**Crystals with the rock-salt structure: lattice parameter a, density, bulk modulus and elastic constant C44**

In this example, 8 crystals with the rock-salt structure are compared. Their lattice parameter a, density, bulk modulus and elastic constant C44 were calculated with CHGNet 0.3.0, using the chgnet package.

\begin{tabular}{lrrrr}
\hline
crystal & a (Å) & density (g/cm³) & bulk modulus (GPa) & C44 (GPa) \\
\hline
LaSb & 6.529 & 6.220 & 33.4 & 2.00 \\
ScP & 5.335 & 3.321 & 72.9 & 29.49 \\
LaAs & 6.141 & 6.132 & 73.2 & 9.36 \\
LaP & 6.011 & 5.196 & 75.8 & 10.72 \\
YP & 5.677 & 4.352 & 88.8 & 15.79 \\
ZrN & 4.615 & 7.112 & 220.0 & 45.30 \\
HfN & 4.532 & 13.733 & 248.2 & 38.22 \\
TiN & 4.248 & 5.363 & 251.9 & 58.51 \\
\hline
\end{tabular}

For TiN, the elastic constant C44 is highest in the table, at 58.51 GPa. For LaSb, it is lowest, at 2.00 GPa. In general, the lattice parameter a tends to be smaller where the elastic constant C44 is higher. This is a tendency, not a strict rule. The trend does not hold everywhere. Compared with HfN, ZrN has a higher elastic constant C44 (45.30 GPa against 38.22 GPa), but its lattice parameter a is larger (4.615 Å against 4.532 Å). For the 3 crystals that contain nitrogen, the elastic constant C44 averages 47.34 GPa. The remaining crystals average 13.47 GPa. The series LaP 10.72 GPa, LaAs 9.36 GPa, LaSb 2.00 GPa shows what happens when one element is moved down its group of the periodic table: the elastic constant C44 decreases at every step.